Calculated maximum zone-centre phonon frequency without LO shift and lattice parameter a of crystals of space group P4mm that contain aluminium

The table lists the maximum zone-centre phonon frequency without LO shift and lattice parameter a of 13 crystals of space group P4mm that contain aluminium, calculated with PBEsol in VASP.

| crystal | max. phonon at Γ, no LO shift (cm⁻¹) | a (Å) |
|---|---|---|
| YScAl2N4 | 802.05 | 3.1974 |
| ZnAlPb | 222.06 | 3.1467 |
| ZnAlIn | 271.93 | 3.1107 |
| NbAlCoRu | 381.36 | 3.0598 |
| Al3AgPtRh | 352.49 | 3.0540 |
| Al3PtRhRu | 402.78 | 3.0253 |
| ScAl2GaN4 | 742.18 | 3.0020 |
| TaAlRhRu | 340.32 | 2.9926 |
| Al3NiPtIr | 404.25 | 2.9363 |
| Ti2Al3Co | 380.77 | 2.8876 |
| AlCuIrRu | 336.98 | 2.8594 |
| TaAlCoCu | 324.78 | 2.8149 |
| LiZnAl | 348.42 | 2.7511 |

No clear link between maximum zone-centre phonon frequency without LO shift and lattice parameter a appears here.